We calculate the work function, mean nearest-neighbour distance and density of states near the Fermi level of 8 films that contain lead with PBE, using the unnamed plane-wave code, and collect the results in the table below.

| crystal | crystal structure | film | work function (eV) | mean nearest-neighbour distance (Å) | DOS within 0.2 eV of the Fermi level (states/eV per atom) |
|---|---|---|---|---|---|
| Si3Ge4SnPbC(010) | Cm | 7.8 Å | 4.2 | 2.27 | 0.303 |
| Ge2SnPb3C2(11-20) | P3m1 | 10.3 Å | 4.3 | 2.44 | 0.309 |
| Au2PbP2(110) | Cmcm | 6.4 Å | 4.6 | 2.44 | 0.376 |
| Cu2Au2Sn3Pb(010) | – | 11 Å, Pb at the surface | 4.1 | 2.68 | 0.543 |
| SiGe2Pb(100) | Pmn2_1 | 4.2 Å | 4.5 | 2.55 | 0.582 |
| YPb3(111) | Cu3Au type | 14.1 Å | 3.7 | 3.29 | 0.640 |
| AuPdSnPb(11-20) | – | 8 Å, Pb at the surface | 4.1 | 2.77 | 0.660 |
| YScPb(100) | I4/mmm | 4.5 Å | 3.3 | 3.06 | 1.722 |

Of all crystals in the table, Au2PbP2(110) has the largest work function (4.6 eV) and YScPb(100) the smallest (3.3 eV). In most cases, a larger mean nearest-neighbour distance goes together with a smaller work function. The tendency does not hold for SiGe2Pb(100) and Si3Ge4SnPbC(010). With 2.55 Å against 2.27 Å, SiGe2Pb(100) has the larger mean nearest-neighbour distance, yet its work function (4.5 eV) is larger than that of Si3Ge4SnPbC(010) (4.2 eV). Averaging the work function gives 4.3 eV over the 3 crystals that contain germanium and 4.0 eV over the others.